For 12 films with (100) faces, the table lists work function and density of states near the Fermi level as calculated at the revPBE level in SIESTA 5.4.2. I took the structures from an earlier relaxation at the PBEsol level.

```
crystal,crystal structure,film,work function (eV),DOS within 0.2 eV of the Fermi level (states/eV per atom)
TiNi4W(100),C2/m,3.9 Å,4.3,1.42
Al4CuRh(100),I422,12.0 Å,4.0,0.43
NiSi(100),Pnma,10.2 Å,4.6,0.41
NiPdSi2(100),Pmn2_1,10.2 Å,4.4,0.38
Nb2WMo2(100),C2/m,19.5 Å,3.1,0.62
In5Bi2P3(100),I-4m2,6.6 Å,4.2,0.16
Cu2AgSn(100),Pmn2_1,6.7 Å,4.3,0.37
SrSnP(100),P4/nmm,8.6 Å,2.9,0.32
RhTe2(100),Pnnm,5.4 Å,4.4,0.78
Hf2TiNbSi4(100),–,"7 Å, Nb at the surface",3.6,0.65
GaPd2Sb(100),Pmn2_1,3.7 Å,4.2,0.48
Ni2Si(100),Pnma,7.4 Å,4.4,0.65
```

For these crystals, work function and density of states near the Fermi level appear unrelated. I find the largest value of density of states near the Fermi level for TiNi4W(100), 1.42 states/eV per atom, and the smallest for In5Bi2P3(100), 0.16 states/eV per atom.